Crystals that contain magnesium compared by median optical transition energy, band gap and reflectance at 589 nm

The 10 crystals that contain magnesium in this table are compared by median optical transition energy, band gap and reflectance at 589 nm. The calculations used mBJ and were run in VASP 6.6.1. The structures used here come from an earlier relaxation with HSE06. The mean atomic masses are determined by the formulas, not by the calculations.

| crystal | median optical transition energy (eV) | mean atomic mass (u) | band gap (eV) | reflectance at 589 nm (%) |
|---|---|---|---|---|
| MgSe (zinc blende) | 7.355 | 51.6 | 4.024 | 12.12 |
| Mg4GaInAg2S8 (Amm2) | 7.723 | 47.1 | 3.013 | 13.25 |
| Mg3ZnSe2S2 (Cmm2) | 7.673 | 45.0 | 3.842 | 12.21 |
| Mg5CdO6 (P-6m2) | 12.615 | 27.5 | 3.435 | 5.31 |
| MgBeGe2P4 (I-4) | 5.176 | 37.8 | 1.959 | 27.68 |
| MgGeP2 (I-42d) | 5.139 | 39.7 | 2.273 | 25.69 |
| Mg3ZnS4 (P-43m) | 8.336 | 33.3 | 4.521 | 10.90 |
| Mg3ZnSe4 (P-43m) | 7.123 | 56.8 | 3.545 | 13.48 |
| Mg3BN3 (P4/mmm) | 8.924 | 18.0 | 1.288 | 11.96 |
| Mg3ZnSe2S2 (Pm) | 7.657 | 45.0 | 3.724 | 12.26 |

Sorted by reflectance at 589 nm, the crystals fall roughly into the reverse order by median optical transition energy. A higher reflectance at 589 nm usually comes with a lower median optical transition energy. Compare Mg4GaInAg2S8 (reflectance at 589 nm 13.25 %, median optical transition energy 7.723 eV) with MgSe (reflectance at 589 nm 12.12 %, median optical transition energy 7.355 eV). The reflectance at 589 nm is higher for Mg4GaInAg2S8, but the median optical transition energy is higher, contrary to the tendency. The median optical transition energy ranges from 5.139 eV for MgGeP2 to 12.615 eV for Mg5CdO6.